### Crystals of space group R32: calculated mean nearest-neighbour distance, formation energy, minimum direct gap and maximum zone-centre phonon frequency without LO shift

The mean nearest-neighbour distance, formation energy, minimum direct gap and maximum zone-centre phonon frequency without LO shift in this table belong to 19 crystals of space group R32 and result from calculations with PBEsol in VASP 6.6.1.

```json
[
  {"crystal": "LaYAl2Se6", "mean nearest-neighbour distance (Å)": 2.59, "formation energy (eV/atom)": -1.255, "minimum direct gap (eV)": 0.659, "max. phonon at Γ, no LO shift (cm⁻¹)": 314.0},
  {"crystal": "Ag3SBr", "mean nearest-neighbour distance (Å)": 2.53, "formation energy (eV/atom)": -0.149, "minimum direct gap (eV)": 0.792, "max. phonon at Γ, no LO shift (cm⁻¹)": 290.8},
  {"crystal": "LaYAl2S6", "mean nearest-neighbour distance (Å)": 2.45, "formation energy (eV/atom)": -1.545, "minimum direct gap (eV)": 1.343, "max. phonon at Γ, no LO shift (cm⁻¹)": 393.7},
  {"crystal": "KLiBi2O6", "mean nearest-neighbour distance (Å)": 2.15, "formation energy (eV/atom)": -1.165, "minimum direct gap (eV)": 0.271, "max. phonon at Γ, no LO shift (cm⁻¹)": 642.0},
  {"crystal": "KTa2AgO6", "mean nearest-neighbour distance (Å)": 2.11, "formation energy (eV/atom)": -2.393, "minimum direct gap (eV)": 2.088, "max. phonon at Γ, no LO shift (cm⁻¹)": 926.4},
  {"crystal": "Sc5AlN6", "mean nearest-neighbour distance (Å)": 2.06, "formation energy (eV/atom)": -1.817, "minimum direct gap (eV)": 1.556, "max. phonon at Γ, no LO shift (cm⁻¹)": 659.9},
  {"crystal": "MgSnO3", "mean nearest-neighbour distance (Å)": 2.05, "formation energy (eV/atom)": -2.190, "minimum direct gap (eV)": 2.354, "max. phonon at Γ, no LO shift (cm⁻¹)": 636.3},
  {"crystal": "ZnSnO3", "mean nearest-neighbour distance (Å)": 2.03, "formation energy (eV/atom)": -1.609, "minimum direct gap (eV)": 1.198, "max. phonon at Γ, no LO shift (cm⁻¹)": 642.2},
  {"crystal": "LaYAl2O6", "mean nearest-neighbour distance (Å)": 1.98, "formation energy (eV/atom)": -3.435, "minimum direct gap (eV)": 4.569, "max. phonon at Γ, no LO shift (cm⁻¹)": 754.7},
  {"crystal": "AlInO3", "mean nearest-neighbour distance (Å)": 1.97, "formation energy (eV/atom)": -2.320, "minimum direct gap (eV)": 2.784, "max. phonon at Γ, no LO shift (cm⁻¹)": 667.8},
  {"crystal": "LaLuAl2O6", "mean nearest-neighbour distance (Å)": 1.97, "formation energy (eV/atom)": -3.428, "minimum direct gap (eV)": 4.966, "max. phonon at Γ, no LO shift (cm⁻¹)": 758.8},
  {"crystal": "LaAl2InO6", "mean nearest-neighbour distance (Å)": 1.97, "formation energy (eV/atom)": -2.851, "minimum direct gap (eV)": 1.961, "max. phonon at Γ, no LO shift (cm⁻¹)": 744.9},
  {"crystal": "YAl2InO6", "mean nearest-neighbour distance (Å)": 1.94, "formation energy (eV/atom)": -2.874, "minimum direct gap (eV)": 2.275, "max. phonon at Γ, no LO shift (cm⁻¹)": 741.9},
  {"crystal": "MgGeO3", "mean nearest-neighbour distance (Å)": 1.93, "formation energy (eV/atom)": -2.211, "minimum direct gap (eV)": 3.076, "max. phonon at Γ, no LO shift (cm⁻¹)": 705.4},
  {"crystal": "MgSiO3", "mean nearest-neighbour distance (Å)": 1.84, "formation energy (eV/atom)": -2.767, "minimum direct gap (eV)": 5.280, "max. phonon at Γ, no LO shift (cm⁻¹)": 816.5},
  {"crystal": "KZn2BO3F2", "mean nearest-neighbour distance (Å)": 1.77, "formation energy (eV/atom)": -2.175, "minimum direct gap (eV)": 3.830, "max. phonon at Γ, no LO shift (cm⁻¹)": 1266.9},
  {"crystal": "KMg2BO3F2", "mean nearest-neighbour distance (Å)": 1.76, "formation energy (eV/atom)": -2.802, "minimum direct gap (eV)": 4.839, "max. phonon at Γ, no LO shift (cm⁻¹)": 1272.6},
  {"crystal": "CsBe2BO3F2", "mean nearest-neighbour distance (Å)": 1.63, "formation energy (eV/atom)": -2.888, "minimum direct gap (eV)": 6.087, "max. phonon at Γ, no LO shift (cm⁻¹)": 1282.4},
  {"crystal": "BaAl2B2O7", "mean nearest-neighbour distance (Å)": 1.56, "formation energy (eV/atom)": -2.907, "minimum direct gap (eV)": 4.763, "max. phonon at Γ, no LO shift (cm⁻¹)": 1275.8}
]
```

As the mean nearest-neighbour distance rises, the maximum zone-centre phonon frequency without LO shift tends to fall. Compare KTa2AgO6 and AlInO3: the mean nearest-neighbour distance is 2.11 Å for KTa2AgO6 and 1.97 Å for AlInO3, while the maximum zone-centre phonon frequency without LO shift is 926.4 cm⁻¹ and 667.8 cm⁻¹. So KTa2AgO6 has the larger mean nearest-neighbour distance but a higher maximum zone-centre phonon frequency without LO shift. The maximum zone-centre phonon frequency without LO shift ranges from 290.8 cm⁻¹ for Ag3SBr up to 1282.4 cm⁻¹ for CsBe2BO3F2.